Computed mean nearest-neighbour distance and surface energy of films with (110) faces

Here you find 12 films with (110) faces. For each of them, the mean nearest-neighbour distance and surface energy were calculated with CHGNet 0.3.0 in the chgnet package, and the table shows the results.

| crystal | crystal structure | film | mean nearest-neighbour distance (Å) | surface energy (J/m²) |
|---|---|---|---|---|
| MnRhP4(110) | P2/m | 4.8 Å | 2.2395 | 0.27 |
| FePd(110) | P4/mmm | 5.7 Å | 2.5965 | 1.00 |
| Co(110) | fcc | 5.0 Å | 2.3751 | 1.74 |
| GaP(110) | zinc blende | 9.7 Å | 2.3524 | 0.42 |
| TiTaCoRu(110) | P4mm | 6.4 Å | 2.5580 | 1.24 |
| AuPd(110) | P4/mmm | 8.0 Å | 2.7908 | 0.77 |
| ScS(110) | rock salt | 3.6 Å | 2.5160 | 0.63 |
| TiCo(110) | CsCl type | 6.3 Å | 2.5133 | 1.31 |
| HfO2(110) | I4_1/amd | 5.6 Å | 1.9645 | 1.37 |
| Pd(110) | fcc | 9.7 Å | 2.7136 | 1.21 |
| Hf(110) | fcc | 14.0 Å | 3.0580 | 1.51 |
| AlAs(110) | zinc blende | 10.0 Å | 2.4438 | 0.42 |

The highest surface energy in the table belongs to Co(110) and the lowest surface energy to MnRhP4(110). The mean nearest-neighbour distance does not follow the surface energy in any clear way here. If you split the table into the 3 crystals that contain cobalt and the rest, the mean surface energy is 1.43 J/m² for the first group and 0.84 J/m² for the second.